This table lists the density and refractive index of 6 crystals that contain oxygen, as calculated with LDA in VASP 6.6.1.

<table>
<tr><th>crystal</th><th>structure</th><th>density (g/cm³)</th><th>long-wavelength refractive index</th></tr>
<tr><td>HfO2</td><td>P2_1/c</td><td>10.56</td><td>2.22</td></tr>
<tr><td>La2YAlO6</td><td>R-3</td><td>6.48</td><td>2.18</td></tr>
<tr><td>LaYO3</td><td>P3m1</td><td>6.43</td><td>2.17</td></tr>
<tr><td>TeO3</td><td>R-3c</td><td>6.42</td><td>2.26</td></tr>
<tr><td>Ta2O5</td><td>I4/mmm</td><td>5.63</td><td>2.05</td></tr>
<tr><td>Li2SeO3</td><td>Cc</td><td>3.61</td><td>1.85</td></tr>
</table>

The table shows a tendency for a higher refractive index to go along with a higher density. TeO3 and La2YAlO6 go against this tendency. The refractive index of TeO3 is higher (2.26 against 2.18), but its density is lower (6.42 g/cm³ against 6.48 g/cm³). The highest density in the table belongs to HfO2 (10.56 g/cm³), the lowest to Li2SeO3 (3.61 g/cm³).